For 14 crystals of space group Pmmm, the maximum zone-centre phonon frequency without LO shift, density and mean nearest-neighbour distance were calculated with PET-MAD-S 1.6 using UPET 0.3.1. The results are given in the table below.

```
crystal      max. phonon at Γ, no LO shift (cm⁻¹)  density (g/cm³)  mean nearest-neighbour distance (Å)
Ta3MoC4                                     641.2             13.1                               2.2045
Sc2AlInN4                                   666.2              5.5                               2.1575
Zr2Pb2N3F3                                  795.3              7.7                               2.2650
In3AuP4                                     207.9              6.6                               2.7329
Ti3MoSi4                                    422.3              5.1                               2.5641
HfTi3Ge4                                    303.8              7.7                               2.6332
Ge4SeS3                                     211.5              4.7                               2.7194
TaNbV2Si4                                   432.2              7.1                               2.5382
Hg3SnTe2Se2                                 137.5              8.7                               2.9646
CsCdI2Br                                    149.9              4.9                               3.1112
Ta5AlC6                                     694.9             12.8                               2.1950
SnPb3F10                                    490.5              7.9                               2.3180
TaW2Mo                                      223.4             16.4                               2.7622
Ta3AgPtW3                                   203.3             17.5                               2.7660
```

The maximum zone-centre phonon frequency without LO shift was highest for Zr2Pb2N3F3 (795.3 cm⁻¹) and lowest for Hg3SnTe2Se2 (137.5 cm⁻¹). When the crystals were compared pairwise, the one with the higher maximum zone-centre phonon frequency without LO shift usually had the smaller mean nearest-neighbour distance. The trend was broken by Zr2Pb2N3F3 and Sc2AlInN4: although the maximum zone-centre phonon frequency without LO shift was higher for Zr2Pb2N3F3 (795.3 cm⁻¹) than for Sc2AlInN4 (666.2 cm⁻¹), the mean nearest-neighbour distance of Zr2Pb2N3F3 was larger, at 2.2650 Å against 2.1575 Å.